### Comparison of crystals of four elements by minimum direct gap, effective electron mass and volume per atom

We calculate minimum direct gap, effective electron mass and volume per atom for 9 crystals of four elements with PBE+D3, using CP2K, and list them below. The atomic mass column needs no calculation. Each value derives from the formula.

| crystal | mean atomic mass (u) | minimum direct gap (eV) | electron mass (mₑ) | volume per atom (Å³) |
|---|---|---|---|---|
| SrPbI2F2 (R-3m) | 97.77 | 3.10 | 1.4 | 30.1 |
| Ca4B3SbO10 (Cm) | 26.36 | 3.42 | 0.9 | 13.0 |
| CuSeCN (R3m) | 42.13 | 2.07 | 0.5 | 19.6 |
| AlGaBP3 (P3m1) | 33.41 | 1.04 | 0.4 | 17.5 |
| MgCdAs2O7 (C2) | 36.23 | 2.24 | 0.3 | 13.3 |
| Zn4SiSnO8 (F-43m) | 38.31 | 1.27 | 0.2 | 11.0 |
| KCuAgI3 (Pmm2) | 98.54 | 1.34 | 0.2 | 34.3 |
| AlGa2InSe6 (Cm) | 75.51 | 0.41 | 0.2 | 23.9 |
| AlIn2AsP2 (I-4m2) | 65.58 | 0.79 | 0.1 | 25.0 |

Sorting by minimum direct gap roughly sorts by effective electron mass too: the larger the minimum direct gap, the larger the effective electron mass, on the whole. Not every pair follows the rule. The minimum direct gap of KCuAgI3 is larger than that of AlGaBP3, 1.34 eV against 1.04 eV, yet its effective electron mass, 0.2 mₑ, is smaller than that of AlGaBP3, 0.4 mₑ. Crystals that contain aluminium (3 in the table) average 0.75 eV in minimum direct gap, against 2.24 eV for the others. The minimum direct gap is largest for Ca4B3SbO10, at 3.42 eV, and smallest for AlGa2InSe6, at 0.41 eV.